### Exercise: maximum atomic spin moment and gap between filled and empty levels for a set of point defects in crystals that contain silver

Consider the following 6 point defects in crystals that contain silver. Their maximum atomic spin moment and gap between filled and empty levels were calculated using VASP at the B3LYP level, and the results are given in the table. All geometries were taken from earlier relaxations with r2SCAN.

| crystal | crystal structure | defect | max. spin moment of an atom (μB) | gap between filled and empty levels (eV) |
|---|---|---|---|---|
| BaAg2SnSe4 | I222 | Ag-on-Sn antisite, cell of 32 atoms | 0.155 | 0.91 |
| Ag2O3 | Fdd2 | Pd-doped, cell of 30 atoms | 0.634 | 1.77 |
| Nb4Ag2O11 | R3c | N-doped, cell of 34 atoms | 0.349 | 1.93 |
| AgReO4 | I4_1/a | W-doped, cell of 24 atoms | 0.156 | 0.00 |
| Cs2AlAgCl6 | Fm-3m | Ge-doped, cell of 40 atoms | 0.174 | 0.80 |
| Ga2CuAgSe4 | I-4 | Pd-doped, cell of 32 atoms | 0.579 | 1.28 |

Looking down the maximum atomic spin moment column, the values run from 0.155 μB for the Ag-on-Sn antisite in BaAg2SnSe4 up to 0.634 μB for Pd-doped Ag2O3. As a general tendency, where the gap between filled and empty levels is larger, the maximum atomic spin moment is larger too. Compare the Ag-on-Sn antisite in BaAg2SnSe4 with W-doped AgReO4: the Ag-on-Sn antisite in BaAg2SnSe4 has the larger gap between filled and empty levels, 0.91 eV as against 0.00 eV, and yet its maximum atomic spin moment (0.155 μB) is smaller than that of W-doped AgReO4 (0.156 μB).